Crystals of space group Pnma: mean nearest-neighbour distance, minimum optical phonon frequency, formation energy and electronic permittivity

Here we collect calculated values of the mean nearest-neighbour distance, minimum optical phonon frequency, formation energy and electronic permittivity for 9 crystals of space group Pnma. Every value comes from PBEsol calculations run in VASP.

\begin{tabular}{lrrrr}
\hline
crystal & mean nearest-neighbour distance (Å) & min. optical phonon at Γ (cm⁻¹) & formation energy (eV/atom) & electronic relative permittivity \\
\hline
AlHO2 & 1.368 & 175 & -2.43 & 3.1 \\
MgH2 & 1.987 & 134 & -0.16 & 5.9 \\
CaH2 & 2.269 & 127 & -0.62 & 4.7 \\
GaHO2 & 1.387 & 108 & -1.69 & 3.8 \\
LiScO2 & 1.996 & 95 & -3.02 & 3.8 \\
SrH2 & 2.449 & 81 & -0.59 & 4.3 \\
Li2HClO & 1.613 & 67 & -1.72 & 2.3 \\
CsCSN & 1.785 & 29 & -0.47 & 2.9 \\
CsClO3 & 1.823 & 24 & -0.87 & 2.3 \\
\hline
\end{tabular}

Consider MgH2 5.9, CaH2 4.7, SrH2 4.3. Here a single element moves down its group, and with each step the electronic permittivity becomes smaller. There is a tendency, rather than a strict rule, for a higher electronic permittivity to accompany a higher minimum optical phonon frequency. Compare SrH2 with AlHO2. The electronic permittivity is 4.3 for SrH2 and 3.1 for AlHO2, so SrH2 has the higher electronic permittivity, but its minimum optical phonon frequency is lower: 81 cm⁻¹ against 175 cm⁻¹.